Calculated maximum zone-centre phonon frequency without LO shift, static permittivity and refractive index of crystals of three elements

The table lists the maximum zone-centre phonon frequency without LO shift, static permittivity and refractive index of 9 crystals of three elements, as calculated with r2SCAN in the unnamed plane-wave code.

| crystal | structure | max. phonon at Γ, no LO shift (cm⁻¹) | static relative permittivity | long-wavelength refractive index |
|---|---|---|---|---|
| H4NF | P6_3mc | 3189 | 4.1 | 1.32 |
| HfSnO4 | Pmma | 965 | 6.4 | 1.68 |
| Rb3NbO8 | I-42m | 911 | 8.2 | 1.63 |
| Ca2SiO4 | I4/mmm | 742 | 14.8 | 1.87 |
| ThHf2O6 | C2/m | 729 | 16.7 | 2.00 |
| RbBiF6 | R-3 | 553 | 5.4 | 1.49 |
| Ba2GeO4 | I4/mmm | 535 | 34.8 | 2.04 |
| Cs2ZrCl6 | Fm-3m | 319 | 6.0 | 1.67 |
| MgCdTe2 | P3m1 | 246 | 8.7 | 2.45 |

The refractive index is mostly higher where the static permittivity is higher. This tendency is not followed by ThHf2O6 and MgCdTe2. Although ThHf2O6 has the higher static permittivity (16.7 against 8.7), its refractive index is lower (2.00 against 2.45). The highest refractive index in the table is found for MgCdTe2 (2.45), the lowest for H4NF (1.32).